# Calculated defect formation energy and maximum shift of a host atom of point defects in crystals that contain indium

The 10 point defects in crystals that contain indium in the following table are characterised by their defect formation energy and maximum shift of a host atom, each value being the result of a calculation with PBE in VASP.

| crystal | crystal structure | defect | defect formation energy (eV) | max. shift of a host atom (Å) |
|---|---|---|---|---|
| Y2Sc3InN6 | Cm | Y vacancy (site 1 of 2), cell of 23 atoms | 8.37 | 0.170 |
| Al2In3P5 | Imm2 | Al vacancy, cell of 29 atoms | 4.83 | 0.316 |
| InGaZnO4 | R3m | O vacancy (next to 1 Ga and 3 In), cell of 27 atoms | 4.12 | 0.164 |
| GaIn3Sb2As2 | P-4m2 | In vacancy (next to 4 As), cell of 31 atoms | 2.81 | 0.313 |
| In2AsP | R3m | P-on-In antisite (next to 3 As and 1 P), cell of 28 atoms | 2.03 | 0.134 |
| AlIn5N6 | P3m1 | N interstitial, cell of 37 atoms | 2.01 | 0.726 |
| In3SbP2 | C222 | In-on-P antisite (site 3 of 3), cell of 24 atoms | 1.46 | 0.288 |
| Ga3In5N8 | P-4 | H interstitial, cell of 33 atoms | 0.97 | 0.199 |
| Ga2In4SbAs5 | P3m1 | Sb-on-As antisite (site 1 of 5), cell of 36 atoms | 0.17 | 0.139 |
| Ga2In3Sb2P3 | R3m | Ga-on-In antisite (next to 4 Sb), cell of 30 atoms | -0.38 | 0.180 |

Among these crystals the maximum shift of a host atom is largest for the N interstitial in AlIn5N6, at 0.726 Å, and smallest for the P-on-In antisite in In2AsP, at 0.134 Å. In this table the defect formation energy does not follow the maximum shift of a host atom in any evident manner. The defect energies assume neutral defects and atoms exchanged with the pure elements.